For 6 crystals of space group P3m1 that contain arsenic, the elastic constant C13, elastic constant C33 and lattice parameter a were calculated with SevenNet-0+D3(BJ) using SevenNet, and the results are given below.

```
crystal      C13 (GPa)  C33 (GPa)  a (Å)
BaInAs            30.5       43.9   4.43
CaInAs            36.2       68.7   4.19
AlGa3Sb2As2       36.8      105.4   4.13
AlGaSbAs          38.1       95.8   4.15
Bi5AsTe3Se3       40.1       58.5   4.25
Al3SbAs2          40.8      111.6   4.09
```

Ranking the entries by lattice parameter a gave the opposite sequence to ranking them by elastic constant C33, in every position.